Density of states near the Fermi level and work function across films with (001) faces, computed values

Each of the 14 films with (001) faces in the table was calculated with optB88-vdW in VASP 6.6.1, and the columns give the density of states near the Fermi level and work function that came out. We did not relax the structures with the same method. They had been relaxed with PBEsol before these calculations.

<table>
<tr><th>crystal</th><th>crystal structure</th><th>film</th><th>DOS within 0.2 eV of the Fermi level (states/eV per atom)</th><th>work function (eV)</th></tr>
<tr><td>Fe(001)</td><td>bcc</td><td>7.0 Å</td><td>1.281</td><td>4.23</td></tr>
<tr><td>Zr2Ag(001)</td><td>I4/mmm</td><td>17.9 Å</td><td>1.050</td><td>4.02</td></tr>
<tr><td>WMo2(001)</td><td>Fmmm</td><td>6.7 Å</td><td>0.975</td><td>4.91</td></tr>
<tr><td>TiSi(001)</td><td>Pnma</td><td>12.4 Å</td><td>0.797</td><td>4.29</td></tr>
<tr><td>NiSeS(001)</td><td>P2_1/c</td><td>11.4 Å</td><td>0.697</td><td>5.12</td></tr>
<tr><td>NiSi(001)</td><td>Pnma</td><td>5.5 Å</td><td>0.581</td><td>4.51</td></tr>
<tr><td>ZrTi4N5(001)</td><td>Immm</td><td>7.6 Å</td><td>0.560</td><td>3.38</td></tr>
<tr><td>Co4BP3(001)</td><td>–</td><td>11 Å, B at the surface</td><td>0.535</td><td>5.10</td></tr>
<tr><td>ZrN(001)</td><td>rock salt</td><td>4.6 Å</td><td>0.482</td><td>3.06</td></tr>
<tr><td>GeSb(001)</td><td>rock salt</td><td>14.3 Å</td><td>0.468</td><td>4.48</td></tr>
<tr><td>Co4AsP3(001)</td><td>–</td><td>11 Å, As at the surface</td><td>0.461</td><td>5.04</td></tr>
<tr><td>CoP(001)</td><td>–</td><td>11 Å, P at the surface</td><td>0.416</td><td>5.27</td></tr>
<tr><td>TaC(001)</td><td>–</td><td>11 Å, Ta at the surface</td><td>0.367</td><td>3.89</td></tr>
<tr><td>Hf2Ta3C5(001)</td><td>–</td><td>11 Å, Hf at the surface</td><td>0.314</td><td>3.36</td></tr>
</table>

The largest work function belongs to CoP(001) (5.27 eV), the smallest work function to ZrN(001) (3.06 eV). We looked for a trend between the density of states near the Fermi level and the work function here and found none worth stating. The 3 crystals that contain zirconium have a mean work function of 3.49 eV, the others one of 4.56 eV.